A table of shear modulus, bulk modulus and Poisson's ratio for crystals of four elements

Here we summarize PET-OMAD-S calculations in UPET of the shear modulus, bulk modulus and Poisson's ratio for 10 crystals of four elements.

```
crystal      structure  shear modulus (GPa)  bulk modulus (GPa)  Poisson's ratio
K2AlInTe4        I-42m                   12                19.1           0.2346
NbAg3Te3S          R3m                   12                25.0           0.2866
Mg4Ag4Bi3Sb      P-43m                   14                55.9           0.3808
Li2Ga2Se3S          Cm                   16                37.3           0.3161
Ga2CuAgSe4        Aem2                   21                60.0           0.3428
CdPtTeSe        P4/mmm                   28                97.2           0.3681
Si4GePb2C5          Cm                   29                61.0           0.2946
Si8Ge2SnC           P1                   49                87.9           0.2653
TaVWP3              Cm                  124               204.8           0.2487
Ta2W2Si5Ge3         Pm                  135               185.0           0.2073
```

- Crystals with a higher bulk modulus mostly have a higher shear modulus as well, though the trend is not strict.
- The trend does not hold for Mg4Ag4Bi3Sb and Li2Ga2Se3S. With 55.9 GPa against 37.3 GPa, Mg4Ag4Bi3Sb has the higher bulk modulus, and still its shear modulus, at 14 GPa, is lower than that of Li2Ga2Se3S, at 16 GPa.
- Taking only the 3 crystals that contain silver, the mean shear modulus is 16 GPa. The remaining crystals average 56 GPa.